# Surface energy and mean nearest-neighbour distance of films that contain tellurium, calculated

The table below lists surface energy and mean nearest-neighbour distance for 13 films that contain tellurium. All values were calculated with PET-MAD-S 1.6 in UPET.

<table>
<tr><th>crystal</th><th>crystal structure</th><th>film</th><th>surface energy (J/m²)</th><th>mean nearest-neighbour distance (Å)</th></tr>
<tr><td>Sn2TeS3(010)</td><td>Imm2</td><td>8.0 Å</td><td>0.24</td><td>2.5721</td></tr>
<tr><td>AuSbTe2(11-20)</td><td>R3m</td><td>8.3 Å</td><td>0.32</td><td>2.7233</td></tr>
<tr><td>Cd2TeSe(100)</td><td>P4/nmm</td><td>6.2 Å</td><td>0.53</td><td>2.7172</td></tr>
<tr><td>RuTeSe(010)</td><td>Pmn2_1</td><td>6.2 Å</td><td>0.96</td><td>2.4469</td></tr>
<tr><td>Zn2TeS(11-20)</td><td>R3m</td><td>6.1 Å</td><td>0.36</td><td>2.3636</td></tr>
<tr><td>LaSbTe(100)</td><td>P4/nmm</td><td>8.7 Å</td><td>0.73</td><td>3.0757</td></tr>
<tr><td>GaSnTe2(110)</td><td>P4/mmm</td><td>9.1 Å</td><td>0.26</td><td>2.9595</td></tr>
<tr><td>Mg2TeS(11-20)</td><td>P3m1</td><td>6.4 Å</td><td>0.41</td><td>2.5225</td></tr>
<tr><td>Sn2Te5(010)</td><td>C2/m</td><td>6.4 Å</td><td>0.30</td><td>2.8738</td></tr>
<tr><td>FeTe2(001)</td><td>Pnnm</td><td>5.8 Å</td><td>1.06</td><td>2.3945</td></tr>
<tr><td>MgCdTe2(11-20)</td><td>P3m1</td><td>6.9 Å</td><td>0.33</td><td>2.7569</td></tr>
<tr><td>MgZnHgTe3(11-20)</td><td>P3m1</td><td>6.7 Å</td><td>0.31</td><td>2.6906</td></tr>
<tr><td>BaTe(110)</td><td>rock salt</td><td>14.7 Å</td><td>0.58</td><td>3.4275</td></tr>
</table>

The mean nearest-neighbour distance does not follow the surface energy in any clear way in this set. The mean nearest-neighbour distance ranges from 2.3636 Å for Zn2TeS(11-20) to 3.4275 Å for BaTe(110).